Crystals that contain beryllium: elastic constant C11 and Debye temperature

What follows is a table of 10 crystals that contain beryllium together with their elastic constant C11 and Debye temperature. The values are not measured but calculated, using r2SCAN as implemented in the unnamed plane-wave code.

```
crystal     structure  C11 (GPa)  elastic Debye temperature (K)
BeCd2Se2S       I-4m2       96.4                          251.5
BeTeO4            I-4       57.6                          300.8
ZnBeTeSe         P3m1      111.1                          306.5
ZnBe3Te2S2        R3m      133.2                          388.9
BeSeO4            I-4       75.5                          416.8
BePd        CsCl type      252.4                          422.9
TiBeCo2       Heusler      366.7                          646.0
BaBe3O4         P-62c      286.7                          647.6
ZrHfBe10       P6/mmm      266.7                          762.9
ZrBe5          P6/mmm      256.8                          863.4
```

The Debye temperature broadly follows the elastic constant C11, so that crystals whose elastic constant C11 is higher tend to have a Debye temperature that is higher too. The tendency does not hold everywhere. Compared with ZrBe5, TiBeCo2 has the higher elastic constant C11 (366.7 GPa against 256.8 GPa) but a Debye temperature that is lower, 646.0 K against 863.4 K.

The tendency is broken as well by ZnBeTeSe and BeSeO4. Of the two, ZnBeTeSe has the higher elastic constant C11 (111.1 GPa against 75.5 GPa), whereas its Debye temperature is lower: 306.5 K for ZnBeTeSe and 416.8 K for BeSeO4. Averaged over the 3 crystals that contain selenium, the Debye temperature comes to 324.9 K, compared with 576.1 K for the remainder. A similar elastic constant C11 does not imply a similar Debye temperature, as BePd and ZrBe5 show: their elastic constants C11 of 252.4 GPa and 256.8 GPa nearly coincide, while their Debye temperatures are 422.9 K and 863.4 K.